This data set holds 13 crystals that contain lithium with their minimum optical phonon frequency and mean nearest-neighbour distance, all calculated with PBE using Quantum ESPRESSO.

```json
[
  {"crystal": "Li2Te (antifluorite)", "min. optical phonon at Γ (cm⁻¹)": 246, "mean nearest-neighbour distance (Å)": 2.816},
  {"crystal": "Li2La (P6/mmm)", "min. optical phonon at Γ (cm⁻¹)": 143, "mean nearest-neighbour distance (Å)": 3.140},
  {"crystal": "CsLiCrO4 (F-43m)", "min. optical phonon at Γ (cm⁻¹)": -43, "mean nearest-neighbour distance (Å)": 1.945},
  {"crystal": "Li4AgCl5 (I4/mmm)", "min. optical phonon at Γ (cm⁻¹)": 29, "mean nearest-neighbour distance (Å)": 2.539},
  {"crystal": "LiSbTeSe (P3m1)", "min. optical phonon at Γ (cm⁻¹)": 58, "mean nearest-neighbour distance (Å)": 2.905},
  {"crystal": "LiCrRu2 (Heusler)", "min. optical phonon at Γ (cm⁻¹)": 107, "mean nearest-neighbour distance (Å)": 2.525},
  {"crystal": "LiNbS2 (P6_3/mmc)", "min. optical phonon at Γ (cm⁻¹)": 57, "mean nearest-neighbour distance (Å)": 2.517},
  {"crystal": "LiCuIBr (R3m)", "min. optical phonon at Γ (cm⁻¹)": 31, "mean nearest-neighbour distance (Å)": 2.549},
  {"crystal": "Li3As (P6_3/mmc)", "min. optical phonon at Γ (cm⁻¹)": 80, "mean nearest-neighbour distance (Å)": 2.551},
  {"crystal": "LiInO2 (P-6m2)", "min. optical phonon at Γ (cm⁻¹)": 173, "mean nearest-neighbour distance (Å)": 2.112},
  {"crystal": "LiGa2Ru (Heusler)", "min. optical phonon at Γ (cm⁻¹)": 157, "mean nearest-neighbour distance (Å)": 2.628},
  {"crystal": "Li2SnF6 (P-31m)", "min. optical phonon at Γ (cm⁻¹)": 165, "mean nearest-neighbour distance (Å)": 2.019},
  {"crystal": "LiInTe2 (P-4m2)", "min. optical phonon at Γ (cm⁻¹)": 44, "mean nearest-neighbour distance (Å)": 2.776}
]
```

The mean nearest-neighbour distance ranged from 1.945 Å for CsLiCrO4 to 3.140 Å for Li2La. Knowing the mean nearest-neighbour distance of a crystal here gave no clear indication of its minimum optical phonon frequency. Li2Te and LiInTe2 showed that a similar mean nearest-neighbour distance (2.816 Å against 2.776 Å) need not mean a similar minimum optical phonon frequency: they had 246 cm⁻¹ and 44 cm⁻¹. Where the phonon table showed a negative frequency, that frequency was in fact imaginary, and the structure was therefore not stable in this form.